With CP2K, the maximum zone-centre phonon frequency without LO shift, density, elastic constant C11 and lattice parameter a were computed at the LDA level for 9 crystals of space group P-3m1, which are collected in the following table.

```
crystal    max. phonon at Γ, no LO shift (cm⁻¹)  density (g/cm³)  C11 (GPa)  a (Å)
TiSnSe4                                   276.6             5.93     123.87   3.65
Al2Ge2S5                                  425.3             3.68     113.38   3.56
Sn6SeS5                                   229.4             5.61     111.25   4.05
Sc2Ge2Se5                                 286.7             5.24     109.71   3.84
Sc2Se3                                    298.8             4.69     108.24   3.78
Al2Ge2Se5                                 354.4             5.23     107.34   3.75
Al2Cd2Se5                                 460.5             5.26      90.49   3.91
Sc2Ge2Te5                                 248.1             5.94      88.86   4.10
Y2Ge2Te5                                  196.9             6.05      81.85   4.22
```

In general, a larger lattice parameter a goes with a lower elastic constant C11 in this table, although the relation does not hold for every pair. An exception to this tendency is Sn6SeS5: its lattice parameter a is larger than that of Al2Ge2Se5 (4.05 Å against 3.75 Å), yet its elastic constant C11 is higher (111.25 GPa against 107.34 GPa). The 6 crystals that contain selenium have a mean elastic constant C11 of 108.48 GPa, the remaining ones a mean of 94.70 GPa.

Calculated volumes are usually slightly underestimated by LDA, and the densities are slightly overestimated as a result.